Calculated volume per atom, formation energy and shear modulus of 12 crystals of three elements. Method PET-OMat-S, program UPET 0.3.1.

| crystal | structure | volume per atom (Å³) | formation energy (eV/atom) | shear modulus (GPa) |
|---|---|---|---|---|
| Rb2Pt3Se4 | Fmmm | 29.3 | -0.676 | 5.32 |
| K2CdCl4 | I4/mmm | 31.4 | -1.736 | 7.64 |
| Pd4Se7S | R3 | 20.3 | -0.256 | 13.04 |
| LiInSe2 | I-42d | 27.1 | -0.885 | 13.41 |
| In3Sb2P | I-4m2 | 33.0 | -0.115 | 22.22 |
| Ti6AgAu | Fm-3m | 17.0 | -0.091 | 26.29 |
| Al3GaSb4 | Amm2 | 30.2 | -0.144 | 28.64 |
| NbAlCu2 | P4/mmm | 14.1 | -0.135 | 64.26 |
| Sc2InN3 | Immm | 12.0 | -1.192 | 115.06 |
| MnFe2Co | P-6m2 | 10.3 | 0.044 | 127.19 |
| NiIrRu2 | Pmm2 | 13.3 | 0.053 | 128.89 |
| HfNbC2 | Fmmm | 11.9 | -0.787 | 173.92 |

The largest volume per atom belongs to In3Sb2P at 33.0 Å³, the smallest volume per atom to MnFe2Co at 10.3 Å³. Where shear modulus is higher, volume per atom is mostly smaller. An exception is In3Sb2P: its shear modulus is higher than that of Rb2Pt3Se4 (22.22 GPa against 5.32 GPa), yet its volume per atom is larger (33.0 Å³ against 29.3 Å³). A further exception: although the shear modulus of Al3GaSb4 (28.64 GPa) is higher than that of Pd4Se7S (13.04 GPa), the volume per atom of Al3GaSb4 (30.2 Å³) is larger than that of Pd4Se7S (20.3 Å³).